Fermi velocities of crystals of space group P4mm

Using PBE+D3(BJ) in ABINIT, the Fermi velocities were calculated for 7 crystals of space group P4mm, and the results are tabulated below. The mean atomic mass is fixed by the formula and does not depend on the calculations.

| crystal | mean atomic mass (u) | mean Fermi velocity (×10⁵ m/s) |
|---|---|---|
| GaCuO2 | 41 | 5.1 |
| AuBiO2 | 109 | 2.3 |
| In2BiSb | 140 | 6.1 |
| AuSbS2 | 96 | 10.4 |
| HgBiO2 | 110 | 1.6 |
| CuSnO2 | 54 | 3.4 |
| CuBiO2 | 76 | 5.2 |

No clear link between the mean atomic mass and the Fermi velocity appears in these data. Averaged over the 4 crystals that contain bismuth, the Fermi velocity is 3.8 ×10⁵ m/s. The remaining crystals average 6.3 ×10⁵ m/s. The highest Fermi velocity belongs to AuSbS2 and the lowest Fermi velocity to HgBiO2.